The table below lists the Debye temperature and Fermi velocity of 9 crystals of space group R-3m. All values were calculated with PBEsol in Quantum ESPRESSO.

| crystal | elastic Debye temperature (K) | mean Fermi velocity (×10⁵ m/s) |
|---|---|---|
| Al2PN | 585.63 | 8.206 |
| Pb2HN | 210.97 | 8.119 |
| LiPd | 325.70 | 7.327 |
| ZrTaC2 | 642.70 | 7.286 |
| Zr2CO | 596.62 | 6.849 |
| TiTaC2 | 708.74 | 6.827 |
| RhPb | 202.58 | 6.415 |
| Rh | 463.03 | 4.079 |
| Ti2AsC | 397.85 | 3.013 |

For this set of crystals, knowing the Debye temperature says little about the Fermi velocity. The Debye temperature spans from 202.58 K for RhPb to 708.74 K for TiTaC2.